For 12 crystals of space group Pm that contain silicon, the density of states near the Fermi level, lattice parameter b and mean nearest-neighbour distance were calculated with optB88-vdW, using CP2K 2026.2. The values are collected below.

<table>
<tr><th>crystal</th><th>DOS within 0.2 eV of the Fermi level (states/eV per atom)</th><th>b (Å)</th><th>mean nearest-neighbour distance (Å)</th></tr>
<tr><td>Ni4SiGe3</td><td>0.31</td><td>3.463</td><td>2.341</td></tr>
<tr><td>Co2Pt2Si3Ge</td><td>0.24</td><td>3.469</td><td>2.348</td></tr>
<tr><td>Ni2PdPtSiGe3</td><td>0.35</td><td>3.573</td><td>2.401</td></tr>
<tr><td>CoPd3Si2Ge2</td><td>0.32</td><td>3.449</td><td>2.429</td></tr>
<tr><td>Pt4SiGe3</td><td>0.28</td><td>3.739</td><td>2.494</td></tr>
<tr><td>V3WSi2Ge2</td><td>0.66</td><td>3.090</td><td>2.533</td></tr>
<tr><td>ZrNb2IrSi4</td><td>0.58</td><td>3.856</td><td>2.536</td></tr>
<tr><td>ZrNb2RuSi4</td><td>0.60</td><td>3.862</td><td>2.546</td></tr>
<tr><td>Ti3TaSi3Ge</td><td>0.61</td><td>3.634</td><td>2.589</td></tr>
<tr><td>Zr3TaSi2Ge2</td><td>0.44</td><td>3.856</td><td>2.650</td></tr>
<tr><td>Zr3NbSi2Ge2</td><td>0.45</td><td>3.845</td><td>2.650</td></tr>
<tr><td>Zr3HfSi2Ge2</td><td>0.22</td><td>3.876</td><td>2.673</td></tr>
</table>

Crystals with a larger mean nearest-neighbour distance mostly have a larger lattice parameter b as well, though not in every case. V3WSi2Ge2 and Co2Pt2Si3Ge go the other way. Although the mean nearest-neighbour distance of V3WSi2Ge2 is larger (2.533 Å versus 2.348 Å), its lattice parameter b of 3.090 Å is smaller than the 3.469 Å found for Co2Pt2Si3Ge. Averaged over the 5 crystals that contain zirconium, the lattice parameter b is 3.859 Å. Over the rest it is 3.488 Å. With a mean nearest-neighbour distance of 2.533 Å for V3WSi2Ge2 and 2.536 Å for ZrNb2IrSi4, the two are close in mean nearest-neighbour distance. Their lattice parameters b, 3.090 Å and 3.856 Å, are not.